Table of lattice parameter a and density for crystals with the cubic perovskite structure

Using SevenNet 0.13.0 with SevenNet-l3i5, we computed lattice parameter a and density for 18 crystals with the cubic perovskite structure. The values follow.

```
crystal  a (Å)  density (g/cm³)
CsCdH3   4.335            5.063
KMgF3    4.052            3.005
AgNbO3   4.021            6.352
LaScO3   4.076            5.684
KNiF3    4.074            3.800
KTaO3    4.031            6.786
CaVO3    3.846            4.059
CaCuH3   3.595            3.811
AlBiO3   3.788            8.672
LaAuO3   4.155            8.883
NaMgF3   3.953            2.804
LiMgF3   3.909            2.454
CaSbO3   4.168            4.813
SrSiO3   3.694            5.391
KCdF3    4.470            3.878
LaCuO3   3.873            7.160
SrTaO3   4.066            7.820
CaNiH3   3.527            3.852
```

- The largest lattice parameter a belongs to KCdF3 (4.470 Å), the smallest to CaNiH3 (3.527 Å).
- Across these crystals, the density says little about the lattice parameter a.
- The 4 crystals that contain calcium have a mean lattice parameter a of 3.784 Å, the others one of 4.035 Å.